Listed here are the degree of spin polarisation near the Fermi level and volume per atom of 6 crystals of three elements, each value calculated with rVV10 in VASP 6.6.1.

```
crystal,structure,degree of spin polarisation (%),volume per atom (Å³)
InCo2Ni,I4/mmm,73,13.4
HfVN2,R3m,44,13.2
TiVS4,P-3m1,37,18.7
TiTeS,P-6m2,23,23.5
NbFeS4,P-6m2,23,18.4
PtMoSe4,P2/m,1,22.4
```

The volume per atom ranges from 13.2 Å³ for HfVN2 to 23.5 Å³ for TiTeS. Crystals with a higher degree of spin polarisation near the Fermi level mostly have a smaller volume per atom.

I note InCo2Ni and HfVN2 as one departure from the rule. The degree of spin polarisation near the Fermi level of InCo2Ni (73 %) is higher than that of HfVN2 (44 %), and still its volume per atom, 13.4 Å³, is larger than 13.2 Å³. A mean volume per atom of 20.2 Å³ is found for the 3 crystals that contain sulfur, against 16.3 Å³ for the remaining ones.